# Crystals of space group Pmm2: bulk modulus and formation energy

The table lists bulk modulus and formation energy for 8 crystals of space group Pmm2, calculated with PET-OMat-S in UPET 0.3.1. The column of mean atomic mass follows directly from each formula.

| crystal | mean atomic mass (u) | bulk modulus (GPa) | formation energy (eV/atom) |
|---|---|---|---|
| Hg4SeS3 | 122.2 | 47 | -0.138 |
| TiAl2GaSb2As2 | 70.6 | 54 | -0.168 |
| NbV5CoRh | 63.7 | 203 | -0.185 |
| CdHgSeS | 106.0 | 47 | -0.389 |
| CaLaSn5Pb | 122.5 | 47 | -0.462 |
| BaTiTe2H2 | 73.7 | 54 | -0.643 |
| MgCuSeS | 49.7 | 60 | -0.649 |
| Mg2Cd2Te3S | 86.0 | 37 | -0.741 |

NbV5CoRh has the highest bulk modulus in the table (203 GPa), Mg2Cd2Te3S the lowest (37 GPa). The table shows a tendency toward a lower bulk modulus in crystals with a higher mean atomic mass. The tendency does not hold for Hg4SeS3 and Mg2Cd2Te3S. Although the mean atomic mass of Hg4SeS3 (122.2 u) is higher than that of Mg2Cd2Te3S (86.0 u), its bulk modulus (47 GPa) is higher than that of Mg2Cd2Te3S (37 GPa).